# Crystals that contain caesium and their band gap, density and mean nearest-neighbour distance

The band gap, density and mean nearest-neighbour distance were calculated for 7 crystals that contain caesium. The method is PBEsol. The program is VASP. The mean atomic mass is not a calculated result. It follows from the formula.

```
crystal           band gap (eV)  density (g/cm³)  mean atomic mass (u)  mean nearest-neighbour distance (Å)
CsBa (C2/m)                0.00            2.929                   135                               4.4807
Cs5Br2Cl3 (Cmmm)           4.69            4.335                    93                               3.5594
CsGeI2Br (Pmmm)            1.34            4.764                   108                               3.0849
Cs3InBr6 (Fm-3m)           2.83            3.879                    99                               3.0425
Cs3Rb5O4 (Cm)              0.50            3.796                    74                               2.7435
CsRbSCl6 (F-43m)           2.20            3.069                    51                               2.5888
Cs2MnH5F (I4mm)            1.67            3.393                    38                               1.9701
```

The largest value of the mean nearest-neighbour distance is 4.4807 Å, for CsBa. The smallest is 1.9701 Å, for Cs2MnH5F. The mean atomic mass and the mean nearest-neighbour distance tend to rise together. A higher mean atomic mass mostly goes with a larger mean nearest-neighbour distance. One exception is CsGeI2Br. It has a higher mean atomic mass than Cs5Br2Cl3 (108 u against 93 u), but a smaller mean nearest-neighbour distance (3.0849 Å against 3.5594 Å).

These calculations do not show whether all of these crystals can be made. Some exist only on paper.